Crystals of space group C2: band gaps

The table lists the band gaps of 6 crystals of space group C2, calculated with revPBE in GPAW. Structures come from an earlier relaxation with PBE. The column for mean atomic mass is taken from the formula of each crystal rather than calculated.

```
crystal     band gap (eV)  mean atomic mass (u)
GaTlTeSe            0.188                   120
HfTiSi3Ge           0.000                    64
Al8Cu2PtRu          0.000                    53
HfSiO4              4.933                    45
SiGe3O8             3.760                    31
SiCO4               6.321                    17
```

There is a general tendency for the mean atomic mass to be lower in crystals where the band gap is larger. Compare GaTlTeSe and Al8Cu2PtRu: the band gap of GaTlTeSe is larger (0.188 eV against 0.000 eV), while its mean atomic mass of 120 u is higher than the 53 u of Al8Cu2PtRu.